### Crystals of space group I4_1/a: effective hole mass, lattice parameter a and refractive index

The effective hole mass, lattice parameter a and refractive index given here for 8 crystals of space group I4_1/a are computed values. They come from PBEsol calculations carried out with the unnamed plane-wave code.

| crystal | hole mass (mₑ) | a (Å) | long-wavelength refractive index |
|---|---|---|---|
| ZnMoO4 | 3.1 | 4.785 | 2.36 |
| Li4HN | 2.4 | 4.811 | 2.31 |
| LuNbO4 | 1.9 | 5.114 | 2.25 |
| ScNbO4 | 1.7 | 4.976 | 2.39 |
| Li4PH | 1.3 | 5.274 | 2.59 |
| NbBiO4 | 1.3 | 5.306 | 2.54 |
| BaWS4 | 1.2 | 6.390 | 2.48 |
| Li4AsH | 1.0 | 5.335 | 2.72 |

The effective hole mass of ZnMoO4 is the largest in this set, at 3.1 mₑ. At the other end, Li4AsH has an effective hole mass of 1.0 mₑ. There is an inverse tendency between effective hole mass and lattice parameter a. Crystals with a larger effective hole mass mostly show a smaller lattice parameter a. An example against the trend is LuNbO4. Its effective hole mass of 1.9 mₑ exceeds the 1.7 mₑ of ScNbO4. Its lattice parameter a of 5.114 Å is nonetheless larger than that of ScNbO4, which is 4.976 Å.